Each of the 6 hydrogen-doped crystals below is given with its substitution energy and gap between filled and empty levels. These were calculated with r2SCAN+D3(BJ) in the unnamed code.

| crystal | crystal structure | defect | substitution energy (eV) | gap between filled and empty levels (eV) |
|---|---|---|---|---|
| In2Si2O7 | Fd-3m | H-doped, cell of 44 atoms | 5.959 | 0.00 |
| LiF | rock salt | H-doped, cell of 54 atoms | 5.549 | 8.32 |
| HfO2 | Pca2_1 | H-doped, cell of 24 atoms | 6.398 | 0.54 |
| Li2O | antifluorite | H-doped, cell of 48 atoms | 8.226 | 0.00 |
| GeO2 | P3_121 | H-doped, cell of 27 atoms | 4.389 | 1.07 |
| Sr2ZrHfO6 | I4/m | H-doped, cell of 30 atoms | 6.570 | 0.00 |

H-doped Li2O has the highest substitution energy in the table, 8.226 eV. H-doped GeO2 has the lowest substitution energy, 4.389 eV. Crystals with a larger gap between filled and empty levels mostly have a lower substitution energy. Compare H-doped LiF and H-doped GeO2. The gap between filled and empty levels is larger for H-doped LiF (8.32 eV) than for H-doped GeO2 (1.07 eV). The substitution energy is higher for H-doped LiF (5.549 eV) than for H-doped GeO2 (4.389 eV).

All defects here are neutral. The energies refer to exchange of atoms with the pure elements.